Formation energy and volume per atom of crystals that contain gallium from calculation

For 16 crystals that contain gallium, the formation energy and volume per atom given below were calculated with PBEsol using VASP. The mean atomic mass was obtained from the chemical formula rather than from the calculations.

| crystal | structure | mean atomic mass (u) | formation energy (eV/atom) | volume per atom (Å³) |
|---|---|---|---|---|
| Hf6Ga2Mo | P-62m | 145.15 | −0.25 | 19.4 |
| Zr2GaBiTe2 | P-4m2 | 119.39 | −0.72 | 23.1 |
| GaCuHg2Se3S | Cm | 100.43 | −0.33 | 24.1 |
| Ga3Re | P4_2/mnm | 98.84 | −0.08 | 18.2 |
| Sc2Ga3Sb5 | Imm2 | 90.79 | −0.15 | 31.2 |
| AlGaIn2As4 | I-4 | 78.25 | −0.28 | 25.3 |
| Ga6Cu2AsP3Te4 | Fmm2 | 76.48 | −0.28 | 23.6 |
| GaIn3AsN3 | Amm2 | 66.39 | −0.02 | 17.1 |
| GaIn4BP6 | Cm | 60.47 | −0.10 | 21.8 |
| Al2Ga3SbAs3N3 | P31m | 54.31 | −0.03 | 16.9 |
| Sr2TaGaO6 | Fm-3m | 52.19 | −2.88 | 12.3 |
| YGa7P8 | P3m1 | 51.55 | −0.43 | 21.2 |
| AlGa3AsP3 | P3m1 | 50.50 | −0.41 | 20.8 |
| YScGaN3 | Imm2 | 40.93 | −1.27 | 11.8 |
| Zn3Al2GaIn3O12 | Cm | 40.77 | −2.00 | 11.4 |
| ScGa2B3N6 | Cm | 25.07 | −0.74 | 8.9 |

- The largest volume per atom belongs to Sc2Ga3Sb5, at 31.2 Å³. The smallest belongs to ScGa2B3N6, at 8.9 Å³.
- A larger volume per atom tends to go with a higher mean atomic mass in this table.
- AlGaIn2As4 and Hf6Ga2Mo go against this tendency: AlGaIn2As4 has the larger volume per atom (25.3 Å³ against 19.4 Å³), yet its mean atomic mass, 78.25 u, is lower than that of Hf6Ga2Mo, 145.15 u.